The following table gives mean nearest-neighbour distance and density for 7 crystals that contain selenium. The values were obtained with r2SCAN+SOC, as implemented in VASP. The column with the mean atomic mass follows from the formula alone.

```
crystal       structure  mean nearest-neighbour distance (Å)  mean atomic mass (u)  density (g/cm³)
GaInSe3             R32                                 2.62                 84.29            5.901
HgSe        zinc blende                                 2.68                139.78            7.869
Sn2SeS             Pmm2                                 2.81                 87.11            5.497
GeSe          rock salt                                 2.81                 75.80            5.678
YSe           rock salt                                 2.88                 83.94            5.838
SnPb4Se2S3       I4/mmm                                 2.95                120.16            7.353
Pb2SeS           P4/mmm                                 3.03                131.36            7.846
```

The density ranges from 5.497 g/cm³ for Sn2SeS to 7.869 g/cm³ for HgSe. As a tendency, the mean atomic mass is higher for the crystals with a higher density. The tendency fails for YSe and Sn2SeS. Although YSe has the higher density, 5.838 g/cm³ against 5.497 g/cm³, its mean atomic mass of 83.94 u is lower than the 87.11 u of Sn2SeS. The volume per atom is 26.3 Å³ for Sn2SeS and 23.9 Å³ for YSe. This difference explains why Sn2SeS is the less dense crystal despite its heavier atoms.